**Table of gap between filled and empty levels and maximum atomic spin moment for point defects in crystals that contain lanthanum**

For each of 16 point defects in crystals that contain lanthanum, the table records the gap between filled and empty levels and maximum atomic spin moment as calculated with PBE in CP2K.

```
crystal    crystal structure                                        defect  gap between filled and empty levels (eV)  max. spin moment of an atom (μB)
LaHf2AgO6             Pmn2_1                     N-doped, cell of 40 atoms                                      0.58                              0.52
LaBi2BrO4             P4/mmm                                      12.5% Sn                                      0.56                              0.54
LaTaO4                Cmc2_1                                       12.5% N                                      0.54                              0.84
LaYO3                     Cm                                       11.1% N                                      0.44                              0.80
LaY2ScO6                  R3                    Zr-doped, cell of 30 atoms                                      0.39                              0.59
LaYTa2O8                  P2                     P-doped, cell of 24 atoms                                      0.34                              0.73
LaLuO3                  P3m1                    Hf-doped, cell of 30 atoms                                      0.29                              0.34
LaInCu2O4               C2/m  25% N, +2% biaxial strain in the (001) plane                                      0.16                              0.53
LaScNb2O8                I-4             Cu interstitial, cell of 25 atoms                                      0.05                              0.61
La2Se2S                P-6m2                  Se vacancy, cell of 34 atoms                                      0.04                              0.47
LaYAl2O6                 R32                  La vacancy, cell of 39 atoms                                      0.00                              0.41
LaGaO3                  R-3c                    Zn-doped, cell of 30 atoms                                      0.00                              0.12
LaLuTa2O8                 C2                    Hf-doped, cell of 24 atoms                                      0.00                              0.23
LaSeBr                  Pnma                                         25% S                                      0.00                              0.52
La2TiPbO6                R-3                    Sb-doped, cell of 40 atoms                                      0.00                              0.43
LaTi2TaO8              I-4m2                    Ga-doped, cell of 36 atoms                                      0.00                              0.11
```

On the whole, the maximum atomic spin moment is larger where the gap between filled and empty levels is larger. The tendency does not hold for N-doped LaHf2AgO6 and P-doped LaYTa2O8. With a gap between filled and empty levels of 0.58 eV, N-doped LaHf2AgO6 exceeds P-doped LaYTa2O8 (0.34 eV), while its maximum atomic spin moment of 0.52 μB is smaller than the 0.73 μB of P-doped LaYTa2O8. Averaged over the 4 crystals that contain yttrium, the maximum atomic spin moment is 0.63 μB. The remaining crystals average 0.44 μB.